### Table of maximum gap near the Fermi level and maximum atomic spin moment for point defects in crystals that contain chlorine

In the table I have put together the maximum gap near the Fermi level and maximum atomic spin moment of 6 point defects in crystals that contain chlorine. I calculated every value myself in SIESTA at the RPBE level. All structures were taken from an earlier relaxation with PBEsol.

```json
[
  {"crystal": "Cs3Rb3IBr2Cl3", "crystal structure": "Cmm2", "defect": "Cs vacancy (next to 2 Br, 4 Cl, 4 Cs, 2 I and 2 Rb), cell of 35 atoms", "max. gap near the Fermi level (eV)": 4.8, "max. spin moment of an atom (μB)": 0.194},
  {"crystal": "K2BrCl", "crystal structure": "R-3m", "defect": "Br vacancy, cell of 27 atoms", "max. gap near the Fermi level (eV)": 4.0, "max. spin moment of an atom (μB)": 0.129},
  {"crystal": "Cs4IClF2", "crystal structure": "P4/m", "defect": "Se-doped, cell of 32 atoms", "max. gap near the Fermi level (eV)": 3.4, "max. spin moment of an atom (μB)": 0.777},
  {"crystal": "LuYCl6", "crystal structure": "–", "defect": "S-doped, sheet, cell of 32 atoms", "max. gap near the Fermi level (eV)": 3.3, "max. spin moment of an atom (μB)": 0.902},
  {"crystal": "PbCl2", "crystal structure": "–", "defect": "12.5% Te, sheet", "max. gap near the Fermi level (eV)": 2.4, "max. spin moment of an atom (μB)": 0.635},
  {"crystal": "CdHClO", "crystal structure": "P6_3mc", "defect": "H vacancy, cell of 31 atoms", "max. gap near the Fermi level (eV)": 2.2, "max. spin moment of an atom (μB)": 0.851}
]
```

When I compared the maximum gap near the Fermi level with the maximum atomic spin moment, a larger maximum gap near the Fermi level was most of the time linked to a smaller maximum atomic spin moment. I noticed at least one case that does not fit. With 4.8 eV, the maximum gap near the Fermi level of the Cs vacancy in Cs3Rb3IBr2Cl3 is larger than the 4.0 eV of the Br vacancy in K2BrCl, but the maximum atomic spin moment of the Cs vacancy in Cs3Rb3IBr2Cl3 is larger, at 0.194 μB against 0.129 μB. Of all the crystals in the table, the Cs vacancy in Cs3Rb3IBr2Cl3 has the largest maximum gap near the Fermi level (4.8 eV) and the H vacancy in CdHClO the smallest (2.2 eV).